Calculations with PBE in VASP 6.6.1 gave the volume per atom and density of 12 crystals of space group R3m, which are collected in the table. The column for mean atomic mass is obtained from the formula of each crystal and not from the calculations.

| crystal | volume per atom (Å³) | mean atomic mass (u) | density (g/cm³) |
|---|---|---|---|
| Ge2Sn3C9 | 12.175 | 43.53 | 5.9 |
| Hf2Ti3C2N3 | 10.780 | 56.66 | 8.7 |
| Si6Sn | 22.378 | 41.03 | 3.0 |
| Ni2PdPt | 13.465 | 104.72 | 12.9 |
| Ga7As5N2 | 20.252 | 63.62 | 5.2 |
| In5As2P3 | 27.693 | 81.69 | 4.9 |
| Mg2PBr | 28.347 | 39.87 | 2.3 |
| ZrHf2N2 | 14.179 | 95.24 | 11.2 |
| In4B3P7 | 19.728 | 50.61 | 4.3 |
| Al2AsN | 16.312 | 35.72 | 3.6 |
| Zr3AlCo8 | 13.333 | 64.34 | 8.0 |
| ZrC | 16.431 | 51.62 | 5.2 |

The volume per atom ranges from 10.780 Å³ for Hf2Ti3C2N3 to 28.347 Å³ for Mg2PBr. A larger volume per atom mostly goes together with a lower density in this table. One departure from this concerns Ga7As5N2 and Al2AsN. Although the volume per atom of Ga7As5N2 is larger, at 20.252 Å³ against 16.312 Å³, its density is higher, at 5.2 g/cm³ against 3.6 g/cm³. Although each atom of Ga7As5N2 takes up more room than in Al2AsN, Ga7As5N2 has the higher density. This follows from its mean atomic mass, 63.62 u, compared with 35.72 u for Al2AsN. Density is mean atomic mass over volume per atom, and here the difference in mass is the larger effect. Of the crystals listed, 3 contain phosphorus. Their mean volume per atom is 25.256 Å³, while that of the others is 15.478 Å³. A nearly equal volume per atom (13.465 Å³ for Ni2PdPt, 13.333 Å³ for Zr3AlCo8) does not bring an equal density here: the values are 12.9 g/cm³ and 8.0 g/cm³.